In the table I have put together the mean nearest-neighbour distance, ionisation energy and net spin moment per atom of 9 films that contain oxygen. I calculated every value myself in the unnamed code at the PBEsol level.

| crystal | crystal structure | film | mean nearest-neighbour distance (Å) | ionisation energy (eV) | net moment per atom (μB) |
|---|---|---|---|---|---|
| Zn2CuAs2O8(001) | P-1 | 18.8 Å | 1.7540 | 7.084 | 0.08 |
| V2CuO6(100) | P-1 | 13.8 Å | 1.7173 | 6.720 | 0.11 |
| V2Mn2O7(110) | C2/m | 15.0 Å | 1.7849 | 5.170 | 0.91 |
| HfVO4(100) | P2_1 | 4.8 Å | 1.8894 | 5.121 | 0.17 |
| NbVO4(010) | P2_1/c | 4.7 Å | 1.8509 | 5.075 | 0.33 |
| Ba2FeBiO6(110) | Fm-3m | 11.7 Å | 2.0519 | 4.592 | 0.30 |
| Sr2FeClO3(100) | P4/nmm | 3.9 Å | 2.2073 | 4.482 | 0.71 |
| SrCoGe2O6(001) | C2/c | 10.5 Å | 1.8457 | 4.070 | 0.30 |
| SrNiO2(001) | Cmcm | 7.4 Å | 2.0012 | 3.385 | 0.25 |

In general I found that a larger mean nearest-neighbour distance goes together with a lower ionisation energy, but not in every case. I noticed at least one case that does not fit. With 1.8894 Å, the mean nearest-neighbour distance of HfVO4(100) is larger than the 1.8457 Å of SrCoGe2O6(001), but the ionisation energy of HfVO4(100) is higher, at 5.121 eV against 4.070 eV. If I only take the 3 crystals that contain strontium, the mean ionisation energy is 3.979 eV. The other crystals give a mean of 5.627 eV.